**Distance to the site's neighbours and density of states near the Fermi level across a set of point defects in crystals that contain titanium**

For 11 point defects in crystals that contain titanium, we calculated the distance to the site's neighbours and density of states near the Fermi level with r2SCAN in the unnamed plane-wave code, and the results are listed in the table.

<table>
<tr><th>crystal</th><th>crystal structure</th><th>defect</th><th>mean distance to neighbours (Å)</th><th>DOS within 0.4 eV of the Fermi level (states/eV per atom)</th></tr>
<tr><td>ZrTiN2</td><td>R-3m</td><td>12.5% Hf</td><td>2.20</td><td>0.361</td></tr>
<tr><td>Ti7CN6</td><td>R-3m</td><td>4.76% Zr</td><td>2.20</td><td>0.381</td></tr>
<tr><td>HfTiIr2Si4</td><td>Pm</td><td>25% Zn, +2% biaxial strain in the (001) plane</td><td>2.64</td><td>0.347</td></tr>
<tr><td>TiNb2MoSi8</td><td>C222</td><td>6.25% Bi</td><td>2.95</td><td>0.363</td></tr>
<tr><td>Ti</td><td>hcp</td><td>2.08% Ga</td><td>2.86</td><td>1.107</td></tr>
<tr><td>Ti5Al2C3</td><td>R-3m</td><td>Zn-doped, cell of 40 atoms</td><td>2.97</td><td>0.355</td></tr>
<tr><td>LiTi2O4</td><td>spinel</td><td>6.25% Cl</td><td>2.43</td><td>0.399</td></tr>
<tr><td>HfTi5N6</td><td>C2/m</td><td>Pb-doped, cell of 36 atoms</td><td>2.35</td><td>0.400</td></tr>
<tr><td>LaTiO3</td><td>Pnma</td><td>4.17% F</td><td>2.14</td><td>0.498</td></tr>
<tr><td>TiAl4Mo</td><td>Amm2</td><td>Ga-doped, cell of 36 atoms</td><td>2.81</td><td>0.567</td></tr>
<tr><td>TiAl3</td><td>I4/mmm</td><td>12.5% V</td><td>2.78</td><td>0.366</td></tr>
</table>

Knowing the density of states near the Fermi level of a crystal here tells you little about its distance to the site's neighbours. The density of states near the Fermi level hardly differs between ZrTiN2 with 12.5% Hf (0.361 states/eV per atom) and TiNb2MoSi8 with 6.25% Bi (0.363 states/eV per atom). The distance to the site's neighbours, on the other hand, does: 2.20 Å against 2.95 Å. The distance to the site's neighbours runs from 2.14 Å for LaTiO3 with 4.17% F up to 2.97 Å for Zn-doped Ti5Al2C3.